# Calculated Fermi velocity, lattice parameter b, lattice parameter a and density for crystals of space group Pmm2 that contain iridium

Each of the 6 crystals of space group Pmm2 that contain iridium in the table was calculated with PBE in GPAW, and the table gives the resulting Fermi velocity, lattice parameter b, lattice parameter a and density.

| crystal | mean Fermi velocity (×10⁵ m/s) | b (Å) | a (Å) | density (g/cm³) |
|---|---|---|---|---|
| AgIrW2 | 3.833 | 4.531 | 2.78 | 17.7 |
| PtIrW2 | 5.184 | 4.488 | 2.78 | 20.5 |
| CuIrW2 | 3.945 | 4.420 | 2.75 | 17.7 |
| NiIrW2 | 4.199 | 4.379 | 2.74 | 17.9 |
| Co2NiIr | 2.607 | 4.157 | 2.61 | 12.8 |
| NiCu2Ir | 2.398 | 3.671 | 2.60 | 12.5 |

Averaged over the 3 crystals that contain nickel, the lattice parameter a is 2.65 Å, while the remaining crystals average 2.77 Å. In most pairs of crystals, the one with the larger lattice parameter b also has the larger lattice parameter a.